# Results of a calculation of mean nearest-neighbour distance and maximum atomic spin moment for films with (001) faces

Collected here are the mean nearest-neighbour distance and maximum atomic spin moment of 9 films with (001) faces. None of the values is taken from experiment, since each was obtained in an LDA calculation with Quantum ESPRESSO.

```
crystal          crystal structure                     film  mean nearest-neighbour distance (Å)  max. spin moment of an atom (μB)
Ti3Se2O4(001)                    –   9 Å, Se at the surface                                1.950                             0.222
FeB(001)                      Pnma                    5.9 Å                                1.872                             1.729
Co4Cu(001)                    Immm                    6.1 Å                                2.347                             1.793
Ni2CuPt2Ir(001)                  –  12 Å, Ir at the surface                                2.502                             0.436
Ti4AlSi3(001)                    –  10 Å, Al at the surface                                2.462                             0.249
FeNi4(001)                    Immm                    6.1 Å                                2.351                             2.477
CoNi2CuPt2(001)                  –  12 Å, Co at the surface                                2.475                             1.789
Ti4CuSi3(001)                    –  10 Å, Cu at the surface                                2.419                             0.088
MnGe(001)                    P2_13                    9.2 Å                                2.365                             2.498
```

No evident connection between the maximum atomic spin moment and the mean nearest-neighbour distance can be read from the table. The 3 crystals that contain titanium have a mean maximum atomic spin moment of 0.186 μB, while the remaining crystals average 1.787 μB. The calculated maximum atomic spin moment reaches its largest value for MnGe(001), namely 2.498 μB, and its smallest for Ti4CuSi3(001), namely 0.088 μB.